In this section I turn to 11 crystals that contain silicon. Their minimum direct gaps, as listed below, come from calculations with LAK that I carried out in VASP 6.6.1. I did not relax the structures with the method used for the properties but beforehand, with r2SCAN. The column of mean atomic masses stands apart from the others: its values follow from the composition alone.

| crystal | structure | minimum direct gap (eV) | mean atomic mass (u) |
|---|---|---|---|
| HfSiGe2Sn4O16 | Fmmm | 2.5 | 45.1 |
| SnSiO4 | Cc | 3.9 | 35.1 |
| Si7Sn | Amm2 | 0.8 | 39.4 |
| Si3Sn | P3m1 | 0.7 | 50.7 |
| ZrSiO4 | P-4m2 | 3.4 | 30.6 |
| HfZn2SiO6 | P2_1/c | 4.3 | 43.3 |
| Mg3SiSe | P3m1 | 1.1 | 36.0 |
| Mg2SiGeO6 | R3 | 6.1 | 24.5 |
| Si5Ge | Imm2 | 1.6 | 35.5 |
| MgSiAs2 | I-42d | 1.8 | 50.6 |
| ZrSi3O8 | P-4m2 | 4.8 | 25.3 |

No crystal in the table exceeds Mg2SiGeO6 in minimum direct gap (6.1 eV), and none falls below Si3Sn (0.7 eV). On the whole, crystals with a larger minimum direct gap have a lower mean atomic mass, although there are exceptions. A counterexample: HfSiGe2Sn4O16 (minimum direct gap 2.5 eV, mean atomic mass 45.1 u) and Mg3SiSe (minimum direct gap 1.1 eV, mean atomic mass 36.0 u). The minimum direct gap of HfSiGe2Sn4O16 is larger, yet its mean atomic mass is higher.